**Density and volume per atom in crystals that contain zinc**

Calculations with PBE+D3(BJ) in SIESTA 5.4.2 gave the density and volume per atom of 14 crystals that contain zinc. The table shows the results. The mean atomic mass comes from the chemical formula, not from the calculations.

```
crystal      structure  density (g/cm³)  volume per atom (Å³)  mean atomic mass (u)
MgZnSe2          P-4m2             4.12                24.962                  61.9
CdZnS2             R3m             4.45                22.551                  60.5
CdZnS2           P-4m2             4.45                22.544                  60.5
CaZn3O4          P-43m             4.72                13.205                  37.5
MgZnCd2Se4        Amm2             4.85                26.963                  78.8
ZnCdSeS           P3m1             4.94                24.294                  72.2
ZnGa2Se4          Ama2             5.09                24.245                  74.4
ZnIn2Te2Se2       Fmm2             5.48                30.637                 101.2
Zn3CdO4             Cm             5.86                13.202                  46.6
ZnSe            P6_222             5.92                20.259                  72.2
MgZnHg2Te4         I-4             6.26                33.181                 125.2
ZnHgSeS           P3m1             6.29                24.882                  94.3
ZnCdHgTe3         P3m1             6.30                33.455                 126.9
ZnHgTeSe          Pmm2             6.73                29.154                 118.1
```

Of all crystals here, ZnHgTeSe has the highest density, with 6.73 g/cm³. At the other end is MgZnSe2, with 4.12 g/cm³. Crystals with a higher mean atomic mass mostly have a higher density as well. MgZnCd2Se4 and Zn3CdO4 break the pattern. The mean atomic mass is 78.8 u for MgZnCd2Se4 and 46.6 u for Zn3CdO4. The density is 4.85 g/cm³ for MgZnCd2Se4 and 5.86 g/cm³ for Zn3CdO4, so that of MgZnCd2Se4 is lower. More room per atom explains why MgZnCd2Se4 is less dense than Zn3CdO4. The volume per atom is 26.963 Å³ for MgZnCd2Se4 and 13.202 Å³ for Zn3CdO4. This outweighs the heavier atoms of MgZnCd2Se4. MgZnSe2 and CaZn3O4 are another exception. MgZnSe2 has the higher mean atomic mass, with 61.9 u against 37.5 u. Yet its density is lower than that of CaZn3O4, with 4.12 g/cm³ against 4.72 g/cm³. MgZnSe2 is less dense than CaZn3O4, although its atoms are heavier. The reason is that they take up more room: 24.962 Å³ per atom against 13.205 Å³. The mean density is 6.39 g/cm³ for the 4 crystals that contain mercury. It is 4.99 g/cm³ for the remaining ones.

Some of these crystals exist only on paper. Calculations of this kind do not show which of them can be made.